## Formation energy, Young's modulus and bulk modulus for a set of crystals that contain iodine

Calculated with MACE-MPA-0 in MACE, the formation energy, Young's modulus and bulk modulus of 11 crystals that contain iodine are collected in the table below.

| crystal | formation energy (eV/atom) | Young's modulus (GPa) | bulk modulus (GPa) |
|---|---|---|---|
| Pt2IN (P-4m2) | 0.50 | 49 | 71 |
| ZnAl2P2I2 (C2) | -0.38 | 31 | 20 |
| Cs2AuSbI6 (P4/mmm) | -0.91 | 19 | 16 |
| In4PIO4 (C2/m) | -1.08 | 58 | 66 |
| CsSnI2Cl (P4/mmm) | -1.26 | 22 | 18 |
| MgScSe2I (I-4m2) | -1.27 | 34 | 37 |
| SrLi4Se2I2 (P4/mmm) | -1.37 | 27 | 24 |
| Li4IBr3 (Pm-3m) | -1.56 | 34 | 22 |
| Rb3I2Br (P-3m1) | -1.72 | 13 | 10 |
| Ba2I2O (Ibam) | -2.34 | 27 | 23 |
| Y4PIO4 (C2/m) | -2.93 | 95 | 81 |

No clear relation between formation energy and bulk modulus shows up in this table. For the 3 entries that contain oxygen, the mean formation energy comes to -2.12 eV/atom. For the rest it is -1.00 eV/atom.